Point defects in crystals that contain thallium: outward shift of the neighbours and defect formation energy

The outward shift of the neighbours and defect formation energy of 6 point defects in crystals that contain thallium were calculated with SevenNet-l3i5, using SevenNet, and are given in the table.

```
crystal	crystal structure	defect	mean outward shift of neighbours (Å)	defect formation energy (eV)
ZnGaTlO4	R3m	O vacancy (next to 1 Ga), cell of 27 atoms	0.28	2.5
Sr2TlAsI2	P-6m2	As-on-Tl antisite, +0.75% biaxial strain in the (0001) plane, cell of 24 atoms	0.01	2.4
TlBiF4	P2_1	Tl-on-Bi antisite, cell of 24 atoms	-0.06	2.3
TlCl	rock salt	Tl vacancy, cell of 31 atoms	0.08	-1.0
Ti3TlN	Pm-3m	N vacancy, cell of 34 atoms	0.00	3.5
Cs2Tl2Cl3F3	R3m	Cs vacancy (12-fold site), cell of 29 atoms	0.06	4.1
```

In this set, outward shift of the neighbours does not follow defect formation energy in any clear way. The defect formation energy of the Cs vacancy in Cs2Tl2Cl3F3, 4.1 eV, is the highest in the table. That of the Tl vacancy in TlCl, -1.0 eV, is the lowest.